Transverse speed of sound, elastic constant C33, elastic constant C13 and volume per atom of crystals of space group P4/mmm that contain oxygen

The table listed the transverse speed of sound, elastic constant C33, elastic constant C13 and volume per atom of 9 crystals of space group P4/mmm that contain oxygen, calculated with SevenNet-l3i5 in SevenNet.

| crystal | transverse speed of sound (km/s) | C33 (GPa) | C13 (GPa) | volume per atom (Å³) |
|---|---|---|---|---|
| TiAlBi2O6 | 2.705 | 272 | 135.2 | 11.6 |
| SrAl2PbO6 | 2.938 | 234 | 124.4 | 11.2 |
| Sr2TaRuO6 | 3.152 | 271 | 105.3 | 13.1 |
| ZrNbPb2O6 | 2.692 | 280 | 86.0 | 14.5 |
| CaSn2PbO6 | 3.328 | 275 | 80.9 | 13.7 |
| Ba2SrHf3O9 | 3.508 | 317 | 80.6 | 14.6 |
| BaSrZr2O6 | 3.937 | 301 | 75.1 | 15.1 |
| Ba2GePbO6 | 3.158 | 206 | 56.2 | 14.7 |
| InAgO | 1.252 | 117 | 44.9 | 17.4 |

No crystal in the table exceeded InAgO in volume per atom, which came to 17.4 Å³, and none fell below SrAl2PbO6, at 11.2 Å³. The table showed a tendency for crystals of higher elastic constant C13 to have a smaller volume per atom. An exception was TiAlBi2O6: its elastic constant C13 of 135.2 GPa was higher than the 124.4 GPa of SrAl2PbO6, yet its volume per atom, 11.6 Å³, was larger than that of SrAl2PbO6, 11.2 Å³.